**Volume per atom and density of crystals of space group P6/mmm**

For 7 crystals of space group P6/mmm I calculated the volume per atom and density with PBE, running the calculations in VASP 6.6.1. The table lists the results. The column with the mean atomic mass comes from the formulas, not from the calculations.

```json
[
  {"crystal": "KLi4", "mean atomic mass (u)": 13.4, "volume per atom (Å³)": 28.93, "density (g/cm³)": 0.768},
  {"crystal": "SnO2", "mean atomic mass (u)": 50.2, "volume per atom (Å³)": 20.36, "density (g/cm³)": 4.097},
  {"crystal": "Rb3AlC2", "mean atomic mass (u)": 51.2, "volume per atom (Å³)": 38.17, "density (g/cm³)": 2.229},
  {"crystal": "TeS2", "mean atomic mass (u)": 63.9, "volume per atom (Å³)": 20.25, "density (g/cm³)": 5.240},
  {"crystal": "Zn2BeTe3", "mean atomic mass (u)": 87.1, "volume per atom (Å³)": 28.38, "density (g/cm³)": 5.096},
  {"crystal": "Zr2Mo", "mean atomic mass (u)": 92.8, "volume per atom (Å³)": 19.71, "density (g/cm³)": 7.818},
  {"crystal": "ZrHfSe4", "mean atomic mass (u)": 97.6, "volume per atom (Å³)": 20.32, "density (g/cm³)": 7.976}
]
```

- The volume per atom is largest for Rb3AlC2, at 38.17 Å³, and smallest for Zr2Mo, at 19.71 Å³.
- On the whole, a higher density goes with a smaller volume per atom in this table.
- Against this tendency, the volume per atom of Rb3AlC2 (38.17 Å³) is larger than that of KLi4 (28.93 Å³), although Rb3AlC2 has a higher density (2.229 g/cm³ against 0.768 g/cm³).
- The heavier atoms of Rb3AlC2 explain why it is denser than KLi4 despite taking up more volume per atom. Their mean mass is 51.2 u, while that of KLi4 is 13.4 u. Because density is mean atomic mass divided by volume per atom, this is the whole reason.